This entry gives the calculated densities of states at the Fermi level for 6 crystals of four elements, obtained with optB86b-vdW in VASP. Before these calculations, a relaxation with PBE fixed the crystal structures. The calculations do not produce the mean atomic mass. The formula alone determines it.

```json
[
  {"crystal": "TaWCN", "structure": "P3m1", "DOS at the Fermi level (states/eV per atom)": 0.190, "mean atomic mass (u)": 97.7},
  {"crystal": "Co2PdPtSi4", "structure": "Pm", "DOS at the Fermi level (states/eV per atom)": 0.238, "mean atomic mass (u)": 66.5},
  {"crystal": "Ni2PdPtSi4", "structure": "Pm", "DOS at the Fermi level (states/eV per atom)": 0.378, "mean atomic mass (u)": 66.4},
  {"crystal": "TiTaCN", "structure": "P3m1", "DOS at the Fermi level (states/eV per atom)": 0.432, "mean atomic mass (u)": 63.7},
  {"crystal": "TaMoCN", "structure": "P3m1", "DOS at the Fermi level (states/eV per atom)": 0.249, "mean atomic mass (u)": 75.7},
  {"crystal": "PdPtIr2Si4", "structure": "Pm", "DOS at the Fermi level (states/eV per atom)": 0.145, "mean atomic mass (u)": 99.8}
]
```

The table shows a tendency for the density of states at the Fermi level to be lower when the mean atomic mass is higher. TaMoCN runs against this trend. Its mean atomic mass is higher than that of Co2PdPtSi4 (75.7 u against 66.5 u), yet its density of states at the Fermi level is higher (0.249 states/eV per atom against 0.238 states/eV per atom). No crystal here exceeds TiTaCN in density of states at the Fermi level (0.432 states/eV per atom), and none falls below PdPtIr2Si4 (0.145 states/eV per atom). Compare Co2PdPtSi4 and Ni2PdPtSi4. Their mean atomic masses almost agree, 66.5 u against 66.4 u, but their densities of states at the Fermi level differ clearly, 0.238 states/eV per atom against 0.378 states/eV per atom.